This table holds band gap, c-axis thermal expansion coefficient at 300 K and basal-plane phonon-limited hole mobility at 300 K of 6 crystals that contain phosphorus. None of it is measured. I calculated everything with PBEsol in Quantum ESPRESSO. Mobilities combine HSE06 bands (VASP) with GGA electron–phonon couplings (Quantum ESPRESSO).

| crystal | band gap (eV) | c-axis thermal expansion coefficient at 300 K (×10⁻⁶/K) | basal-plane phonon-limited hole mobility at 300 K (cm²/(V s)) |
|---|---|---|---|
| AlP (wurtzite) | 1.82 | 2.43 | 110 |
| GaP (wurtzite) | 1.30 | 4.76 | 268 |
| AlBP2 (R3m) | 0.35 | 1.84 | 369 |
| GaBPN (P3m1) | 0.45 | 2.95 | 271 |
| GaBP2 (P-4m2) | 0.22 | 4.75 | 589 |
| Al2AsP (P3m1) | 1.59 | 2.92 | 313 |

Sorting by band gap gives no clear order in the c-axis thermal expansion coefficient at 300 K. GaP has the largest c-axis thermal expansion coefficient at 300 K in the table, 4.76 ×10⁻⁶/K. AlBP2 has the smallest, 1.84 ×10⁻⁶/K. The 3 crystals that contain gallium have a mean c-axis thermal expansion coefficient at 300 K of 4.15 ×10⁻⁶/K. The others average 2.40 ×10⁻⁶/K.